## The refractive index, bulk modulus and Young's modulus of crystals that contain magnesium

Using VASP with PBE, the refractive index, bulk modulus and Young's modulus were calculated for 20 crystals that contain magnesium, and the results are gathered in the table.

| crystal | structure | long-wavelength refractive index | bulk modulus (GPa) | Young's modulus (GPa) |
|---|---|---|---|---|
| Rb2CaMgF6 | Fm-3m | 1.47 | 56.1 | 81.8 |
| RbMg2AgF6 | P4/mmm | 1.55 | 71.6 | 93.5 |
| MgO | Pm-3n | 1.61 | 94.5 | 92.5 |
| MgZnAl4O8 | F-43m | 1.81 | 185.5 | 253.6 |
| Mg2ZrO4 | spinel | 1.91 | 142.1 | 163.0 |
| MgZnO2 | Pmc2_1 | 1.92 | 122.4 | 118.7 |
| Mg3ZnO4 | Pm-3m | 1.93 | 155.6 | 253.8 |
| Mg2ZnCdO4 | Amm2 | 1.96 | 104.8 | 80.8 |
| MgZnSiSnO6 | R3 | 1.98 | 102.6 | 152.2 |
| Mg2In2O5 | P6_3/mmc | 2.02 | 126.6 | 117.8 |
| Mg3Se2S | P3m1 | 2.11 | 48.4 | 46.5 |
| Mg4TeSe2S | P3m1 | 2.19 | 43.5 | 40.6 |
| Mg3Zn2CdS6 | P3m1 | 2.22 | 58.9 | 58.5 |
| Mg3Te2Se | P3m1 | 2.30 | 36.9 | 36.1 |
| MgTe | zinc blende | 2.34 | 34.2 | 33.5 |
| MgZn6CdS8 | P-42m | 2.38 | 65.7 | 74.1 |
| MgZn3Se4 | Pmm2 | 2.56 | 53.6 | 61.7 |
| Mg4HgTe5 | Imm2 | 2.59 | 34.1 | 33.6 |
| MgTi2GeO6 | R3 | 2.63 | 143.4 | 106.4 |
| CaMg2As2 | P-3m1 | 3.01 | 50.2 | 86.9 |

Among these crystals, Mg3ZnO4 has the highest Young's modulus at 253.8 GPa, while MgTe has the lowest at 33.5 GPa. There is a general trend for the bulk modulus to be higher where the Young's modulus is higher. Still, there are departures from the trend, such as RbMg2AgF6 and Mg2ZnCdO4. Here RbMg2AgF6 has the higher Young's modulus, at 93.5 GPa against 80.8 GPa, while its bulk modulus is lower, at 71.6 GPa against 104.8 GPa. A similar case is MgZnSiSnO6 compared with MgTi2GeO6. Although the Young's modulus of MgZnSiSnO6 is higher (152.2 GPa versus 106.4 GPa), its bulk modulus is lower, at 102.6 GPa compared with 143.4 GPa. On average, the Young's modulus comes to 148.8 GPa for the 9 crystals that contain oxygen and to 58.8 GPa for the others. It is worth keeping in mind that such calculations say nothing about whether every one of these crystals can be made. Some are known only on paper.